This table collects calculated band gap and net spin moment per atom for 12 single layers. The calculations were carried out in the unnamed plane-wave code with r2SCAN+rVV10. The geometries come from an earlier relaxation with rVV10.

| crystal | band gap (eV) | net moment per atom (μB) |
|---|---|---|
| TiVP2Te6 | 0.00 | 0.31 |
| Mn2SbPSe6 | 0.00 | 0.80 |
| FeCl3 | 1.34 | 1.25 |
| CdNiCl4 | 2.61 | 0.33 |
| PtMoSeS3 | 0.45 | 0.00 |
| VCrP2Se8 | 0.25 | 0.42 |
| MnZnCl4 | 2.98 | 0.83 |
| CdFeBr4 | 0.00 | 0.67 |
| MnFeH4O4 | 0.15 | 0.90 |
| CrTe2 | 0.00 | 0.84 |
| NiPS4 | 0.00 | 0.17 |
| VNi3Te8 | 0.00 | 0.16 |

Of the crystals in the table, FeCl3 has the largest net spin moment per atom (1.25 μB) and PtMoSeS3 has the smallest net spin moment per atom (0.00 μB). For these crystals, the band gap and the net spin moment per atom seem to vary independently of each other.